Computed band gap, electron affinity and ionisation energy for films with (11-20) faces

Calculated values of the band gap, electron affinity and ionisation energy are reported here for 11 films with (11-20) faces. All calculations used PBE+D3(BJ) as implemented in Quantum ESPRESSO 7.5. Prior to these calculations, all structures were relaxed using PBE.

```json
[
  {"crystal": "Si3PbC4(11-20)", "crystal structure": "P3m1", "film": "8.1 Å", "band gap (eV)": 0.26, "electron affinity (eV)": 3.9, "ionisation energy (eV)": 4.2},
  {"crystal": "ZnSnN2(11-20)", "crystal structure": "R3m", "film": "6.8 Å", "band gap (eV)": 0.27, "electron affinity (eV)": 5.0, "ionisation energy (eV)": 5.2},
  {"crystal": "GaInAsN(11-20)", "crystal structure": "–", "film": "8 Å, As at the surface", "band gap (eV)": 0.52, "electron affinity (eV)": 4.6, "ionisation energy (eV)": 5.1},
  {"crystal": "Hg3TeSeS(11-20)", "crystal structure": "P3m1", "film": "8.9 Å", "band gap (eV)": 0.66, "electron affinity (eV)": 4.6, "ionisation energy (eV)": 5.3},
  {"crystal": "CsLaNF(11-20)", "crystal structure": "R3m", "film": "7.7 Å", "band gap (eV)": 0.73, "electron affinity (eV)": 1.2, "ionisation energy (eV)": 2.0},
  {"crystal": "Al3As2P(11-20)", "crystal structure": "P3m1", "film": "8.0 Å", "band gap (eV)": 1.22, "electron affinity (eV)": 4.2, "ionisation energy (eV)": 5.5},
  {"crystal": "MgSiN2(11-20)", "crystal structure": "R3m", "film": "4.6 Å", "band gap (eV)": 1.27, "electron affinity (eV)": 3.8, "ionisation energy (eV)": 5.0},
  {"crystal": "Zn2TeSe(11-20)", "crystal structure": "P3m1", "film": "4.2 Å", "band gap (eV)": 2.65, "electron affinity (eV)": 3.1, "ionisation energy (eV)": 5.8},
  {"crystal": "Al2O3(11-20)", "crystal structure": "R-3", "film": "4.8 Å", "band gap (eV)": 3.40, "electron affinity (eV)": 3.5, "ionisation energy (eV)": 6.9},
  {"crystal": "Na3BrCl2(11-20)", "crystal structure": "P-6m2", "film": "4.0 Å", "band gap (eV)": 4.78, "electron affinity (eV)": 2.2, "ionisation energy (eV)": 7.0},
  {"crystal": "LiCl(11-20)", "crystal structure": "wurtzite", "film": "7.9 Å", "band gap (eV)": 5.86, "electron affinity (eV)": 1.7, "ionisation energy (eV)": 7.6}
]
```

A larger band gap is, for the most part, accompanied by a higher ionisation energy. CsLaNF(11-20) and ZnSnN2(11-20) run against this tendency. The band gap of CsLaNF(11-20) is larger (0.73 eV against 0.27 eV), yet its ionisation energy is lower (2.0 eV against 5.2 eV).